## Table of crystals of space group Pnc2 with their computed lattice parameter a, minimum direct gap and density

The table below lists 10 crystals of space group Pnc2 with their lattice parameter a, minimum direct gap and density. All of these values come from PBEsol calculations run in VASP.

| crystal | a (Å) | minimum direct gap (eV) | density (g/cm³) |
|---|---|---|---|
| LuTaO4 | 5.2059 | 3.7 | 9.52 |
| SnSiO4 | 4.8719 | 2.5 | 5.95 |
| Y2TaNbO8 | 5.1643 | 3.1 | 6.34 |
| GeSnO4 | 5.0155 | 1.4 | 6.67 |
| HfTiO4 | 5.0094 | 3.2 | 7.22 |
| ZrHfO4 | 5.1977 | 4.4 | 7.59 |
| ScTaO4 | 5.1373 | 3.6 | 6.92 |
| HfSnO4 | 5.2075 | 3.0 | 8.33 |
| TiGeO4 | 4.8442 | 2.7 | 5.26 |
| TaAlO4 | 4.8448 | 3.9 | 7.44 |

The density and the lattice parameter a mostly go up together here. Where the density is higher, the lattice parameter a is usually larger too. Not every pair fits. For TaAlO4 the density is 7.44 g/cm³ and for Y2TaNbO8 it is 6.34 g/cm³, so TaAlO4 is ahead there. Its lattice parameter a, however, is smaller: 4.8448 Å for TaAlO4, 5.1643 Å for Y2TaNbO8. The density spans from 5.26 g/cm³ for TiGeO4 up to 9.52 g/cm³ for LuTaO4.